### Calculated mean nearest-neighbour distances, crystals of four elements

This table holds mean nearest-neighbour distances of 13 crystals of four elements. None of it is measured. I calculated everything with PBEsol in Quantum ESPRESSO 7.5. The mean atomic mass follows from the formula alone.

<table>
<tr><th>crystal</th><th>mean nearest-neighbour distance (Å)</th><th>mean atomic mass (u)</th></tr>
<tr><td>SiGeN2O (P1)</td><td>1.71</td><td>28.95</td></tr>
<tr><td>CsAlSiO4 (C2)</td><td>1.85</td><td>36.00</td></tr>
<tr><td>CsCdAs3O6 (R3)</td><td>1.91</td><td>51.46</td></tr>
<tr><td>LiScRu2O6 (I-42m)</td><td>1.99</td><td>35.00</td></tr>
<tr><td>CuWPb2O6 (I4/m)</td><td>2.07</td><td>75.78</td></tr>
<tr><td>Ba2CaMoO6 (Fm-3m)</td><td>2.16</td><td>50.67</td></tr>
<tr><td>Zr3HfTiN5 (Cm)</td><td>2.21</td><td>57.01</td></tr>
<tr><td>AlIn4BAs6 (P3m1)</td><td>2.46</td><td>78.88</td></tr>
<tr><td>Zr4CuAuSe8 (F-43m)</td><td>2.50</td><td>89.80</td></tr>
<tr><td>HfTiWSi6 (P2)</td><td>2.55</td><td>64.30</td></tr>
<tr><td>Hf2Si2PCl (P4mm)</td><td>2.61</td><td>79.93</td></tr>
<tr><td>TaW3Si3Ge (Pmm2)</td><td>2.61</td><td>111.17</td></tr>
<tr><td>Al2GaInSb4 (Cm)</td><td>2.67</td><td>90.69</td></tr>
</table>

- Of all entries, Al2GaInSb4 has the largest mean nearest-neighbour distance (2.67 Å) and SiGeN2O the smallest (1.71 Å).
- Where the mean atomic mass is higher, the mean nearest-neighbour distance is mostly larger as well.
- CuWPb2O6 and Zr3HfTiN5 go against this. CuWPb2O6 has the higher mean atomic mass (75.78 u against 57.01 u), yet its mean nearest-neighbour distance is smaller: 2.07 Å against 2.21 Å.
- AlIn4BAs6 and HfTiWSi6 break the tendency too. AlIn4BAs6 has the higher mean atomic mass (78.88 u against 64.30 u), yet its mean nearest-neighbour distance is smaller (2.46 Å against 2.55 Å).